**Table of calculated band gap and density for crystals that contain caesium**

For 12 crystals that contain caesium, the band gap and density were calculated with r2SCAN+D4. The calculations were performed with the unnamed plane-wave code, and the results are collected in the table.

| crystal | structure | band gap (eV) | density (g/cm³) |
|---|---|---|---|
| CsCl | rock salt | 5.516 | 3.29 |
| CsCN | Amm2 | 4.678 | 3.49 |
| Cs2BaSi4 | Ima2 | 1.369 | 3.49 |
| CsClO3 | R3m | 5.767 | 3.74 |
| Cs3SF | Pm-3m | 2.703 | 4.19 |
| Cs4Br3Cl | Im-3m | 5.369 | 4.32 |
| Cs6TeSF2 | Fm-3m | 2.640 | 4.39 |
| Cs3TeF | Pm-3m | 2.817 | 4.59 |
| CsS2O6 | Fd-3m | 0.000 | 4.94 |
| CsSe2O6 | Fd-3m | 0.000 | 5.50 |
| CsTe2O6 | Fd-3m | 0.000 | 5.68 |
| CsTe2O6 | R-3m | 0.996 | 5.70 |

Where the density is higher, the band gap is mostly smaller. An exception to this trend is Cs4Br3Cl: its density is higher than that of Cs2BaSi4 (4.32 g/cm³ vs 3.49 g/cm³), yet its band gap is larger (5.369 eV vs 1.369 eV). A further exception is found for CsTe2O6 (R-3m) and CsS2O6: CsTe2O6 (R-3m) has the higher density of the two (5.70 g/cm³ against 4.94 g/cm³), yet its band gap (0.996 eV) is larger than that of CsS2O6 (0.000 eV).